## Computed work function and mean nearest-neighbour distance of films that contain yttrium

I ran PBE calculations in VASP for 7 films that contain yttrium, and the table gives their work function and mean nearest-neighbour distance.

```
crystal           crystal structure                     film  work function (eV)  mean nearest-neighbour distance (Å)
YIn2N3(001)                    Immm                   14.9 Å                 4.8                                2.310
YSc2Ga2InN6(010)                  –   7 Å, Ga at the surface                 4.8                                2.228
Y2Au2GeSn(10-10)                  –   8 Å, Ge at the surface                 4.4                                2.788
YSb(001)                  rock salt                   12.4 Å                 4.1                                3.060
Y2Pt2BiSb(11-20)                R3m                    9.4 Å                 3.6                                2.791
LaYAs2(001)                       –  12 Å, La at the surface                 3.3                                2.910
Sr6CaY(111)                       –   14 Å, Y at the surface                 2.7                                3.961
```

The largest mean nearest-neighbour distance in the table belongs to Sr6CaY(111) (3.961 Å), the smallest to YSc2Ga2InN6(010) (2.228 Å). Crystals with a larger work function mostly have a smaller mean nearest-neighbour distance. An exception to this is YSb(001). Its work function (4.1 eV) is larger than that of Y2Pt2BiSb(11-20) (3.6 eV), yet its mean nearest-neighbour distance (3.060 Å) is larger than the 2.791 Å of Y2Pt2BiSb(11-20).